## Table of bulk modulus, density and Poisson's ratio for crystals that contain copper

This table collects calculated bulk modulus, density and Poisson's ratio for 6 crystals that contain copper, obtained with PBEsol in GPAW.

```json
[
  {"crystal": "Cu7AgO4 (R-3m)", "bulk modulus (GPa)": 113, "density (g/cm³)": 6.42, "Poisson's ratio": 0.49},
  {"crystal": "AlInCu2O4 (C2/m)", "bulk modulus (GPa)": 161, "density (g/cm³)": 5.84, "Poisson's ratio": 0.35},
  {"crystal": "ZnBeGaCuS4 (I-4)", "bulk modulus (GPa)": 89, "density (g/cm³)": 3.97, "Poisson's ratio": 0.30},
  {"crystal": "Al3Cu (P4/mmm)", "bulk modulus (GPa)": 100, "density (g/cm³)": 4.07, "Poisson's ratio": 0.28},
  {"crystal": "CuPd (CsCl type)", "bulk modulus (GPa)": 183, "density (g/cm³)": 10.79, "Poisson's ratio": 0.37},
  {"crystal": "Al2CuRh (P4/mmm)", "bulk modulus (GPa)": 164, "density (g/cm³)": 6.96, "Poisson's ratio": 0.31}
]
```

The density ranges from 3.97 g/cm³ for ZnBeGaCuS4 to 10.79 g/cm³ for CuPd. In this table, bulk modulus and density tend to rise together. Against this tendency, AlInCu2O4 combines a higher bulk modulus than Cu7AgO4 (161 GPa against 113 GPa) with a density that is lower (5.84 g/cm³ against 6.42 g/cm³).